This table gathers calculated density and volume per atom for 11 crystals of space group Imma. The calculations were done in VASP with PBE.

<table>
<tr><th>crystal</th><th>density (g/cm³)</th><th>volume per atom (Å³)</th></tr>
<tr><td>MoSnSe4</td><td>5.5</td><td>26.76</td></tr>
<tr><td>AlIn</td><td>5.3</td><td>22.31</td></tr>
<tr><td>MgF2</td><td>1.9</td><td>18.62</td></tr>
<tr><td>ZrSeS</td><td>4.4</td><td>25.32</td></tr>
<tr><td>Ca3SiO</td><td>2.6</td><td>21.13</td></tr>
<tr><td>SrZrO3</td><td>5.3</td><td>14.21</td></tr>
<tr><td>BaPbO3</td><td>7.9</td><td>16.55</td></tr>
<tr><td>BaZrO3</td><td>6.0</td><td>15.20</td></tr>
<tr><td>ZnGeH6</td><td>2.3</td><td>12.81</td></tr>
<tr><td>HfCoNi</td><td>12.1</td><td>13.60</td></tr>
<tr><td>CaZrO3</td><td>4.5</td><td>13.37</td></tr>
</table>

The largest volume per atom belongs to MoSnSe4 (26.76 Å³). The smallest volume per atom belongs to ZnGeH6 (12.81 Å³). For these crystals, the volume per atom and the density seem to vary independently of each other. Density is the mean atomic mass divided by the volume per atom. With the mass in u and the volume in Å³, multiplying the ratio by 1.6605 gives the density in g/cm³. The series CaZrO3 13.37 Å³, SrZrO3 14.21 Å³, BaZrO3 15.20 Å³ swaps one element for the next one down its group, and each step raises the volume per atom. Compare HfCoNi and CaZrO3. Their volumes per atom are close, at 13.60 Å³ and 13.37 Å³, while the density is 12.1 g/cm³ for HfCoNi and 4.5 g/cm³ for CaZrO3.